## Table of elastic constant C12, elastic constant C44 and Young's modulus: crystals that contain gallium

For 17 crystals that contain gallium, the elastic constant C12, elastic constant C44 and Young's modulus were calculated with SevenNet-0 using SevenNet, and the table gives the results.

| crystal | structure | C12 (GPa) | C44 (GPa) | Young's modulus (GPa) |
|---|---|---|---|---|
| ScAl4GaN6 | P3m1 | 135 | 70.1 | 217.31 |
| GaSbO4 | P3_121 | 16 | 17.4 | 33.56 |
| GaFe6Bi | P-6m2 | 91 | 21.6 | 68.46 |
| Sc2Al3GaN6 | P4mm | 112 | 166.6 | 356.13 |
| Ga4InN5 | R3m | 112 | 63.5 | 191.95 |
| Y3GaO6 | R3 | 135 | 60.1 | 151.17 |
| Ba3VGa3Si2O14 | P321 | 67 | 49.2 | 106.86 |
| Al3GaIn2P5N | P31m | 64 | 28.0 | 80.73 |
| GaIn6N7 | R3m | 83 | 44.1 | 132.89 |
| LaGaIn | P-6m2 | 63 | 9.6 | 14.63 |
| AlGa5As5P | P3m1 | 46 | 26.2 | 74.92 |
| Mg3GaN | Pm-3m | 48 | 29.0 | 53.65 |
| Sc2GaInO6 | R3 | 144 | 64.3 | 176.46 |
| Mn4AlGaC2 | P-6m2 | 196 | 52.9 | 126.14 |
| Zn2GaAgS4 | I-42m | 55 | 32.2 | 63.08 |
| Ga5InAs6 | R3 | 40 | 21.9 | 63.62 |
| Sc2AlGaN4 | P4/mmm | 128 | 137.9 | 344.11 |

In most pairs, the crystal with the higher elastic constant C44 also has the higher Young's modulus. Compare Mg3GaN with GaFe6Bi: the elastic constant C44 is 29.0 GPa against 21.6 GPa, while the Young's modulus is 53.65 GPa against 68.46 GPa, so Mg3GaN has the lower Young's modulus despite the higher elastic constant C44. Another case runs against the trend. Zn2GaAgS4 has a higher elastic constant C44 than AlGa5As5P, 32.2 GPa against 26.2 GPa, but its Young's modulus of 63.08 GPa is lower than the 74.92 GPa of AlGa5As5P. Averaged over the 4 crystals that contain scandium, the Young's modulus is 273.50 GPa, against 89.36 GPa for the rest.